Calculations with RPBE in SIESTA give the gap between filled and empty levels and maximum atomic spin moment of 13 point defects in crystals that contain oxygen, collected in the table. Before the calculations, each crystal structure was relaxed with r2SCAN.

```
crystal    crystal structure                                            defect  gap between filled and empty levels (eV)  max. spin moment of an atom (μB)
GeSnO4                    Pc                        Al-doped, cell of 24 atoms                                     0.293                              0.45
ScGaCu2O4              P-3m1                        Hg-doped, cell of 32 atoms                                     0.000                              0.08
Ge2SnO6                 C2/c                         V-doped, cell of 36 atoms                                     0.316                              0.92
Mg3Al2O6                 R3m        Al vacancy (6-fold site), cell of 43 atoms                                     0.000                              0.51
RbNa2BO3                Pmmn                        Si-doped, cell of 28 atoms                                     1.145                              0.45
LaYTa2O8                  C2  Y-on-Ta antisite (site 1 of 2), cell of 24 atoms                                     0.056                              0.53
CaMo2PbO8                I-4                 Cu interstitial, cell of 25 atoms                                     0.000                              0.51
BiFeO3                   R3c                        Mn-doped, cell of 30 atoms                                     0.343                              3.83
SrBiClO2                Cmcm                                          16.7% Se                                     0.108                              0.48
Ba2LaTaO6                R-3                 Ta interstitial, cell of 31 atoms                                     0.280                              0.49
Mg2TiSiO6                 R3               Mg-on-Ti antisite, cell of 40 atoms                                     0.000                              0.27
NaNO3                   R-3c                  N interstitial, cell of 31 atoms                                     0.906                              0.33
Zr3HfO8                 Pmm2                         V-doped, cell of 24 atoms                                     0.176                              0.93
```

The gap between filled and empty levels and the maximum atomic spin moment show no clear relation in this table.